We consider 6 crystals that contain zinc. Their band gap, electronic permittivity and volume per atom were computed in the unnamed plane-wave code at the r2SCAN level and are listed below.

| crystal | band gap (eV) | electronic relative permittivity | volume per atom (Å³) |
|---|---|---|---|
| TaZnCdN3 (C2/m) | 1.594 | 9.78 | 11.61 |
| ZnTe (R3m) | 1.812 | 7.69 | 28.58 |
| ZnCdSeS (Pmm2) | 1.462 | 6.01 | 23.93 |
| Ca2ZnWO6 (I4/m) | 3.397 | 4.49 | 11.71 |
| ZnCN2 (R-3m) | 2.535 | 4.49 | 10.59 |
| Zn2CdC3N6 (C2/m) | 2.636 | 4.38 | 11.41 |

At the top of the range lies Ca2ZnWO6, with a band gap of 3.397 eV. At the bottom lies ZnCdSeS, with 1.462 eV. On the whole, the band gap is smaller where the electronic permittivity is higher. This is a tendency, not a law. TaZnCdN3 is an exception. Its electronic permittivity is higher than that of ZnCdSeS (9.78 against 6.01). Yet its band gap, 1.594 eV, is larger than that of ZnCdSeS, 1.462 eV. The mean band gap is 1.897 eV among the 3 crystals that contain cadmium. It is 2.581 eV among all other entries.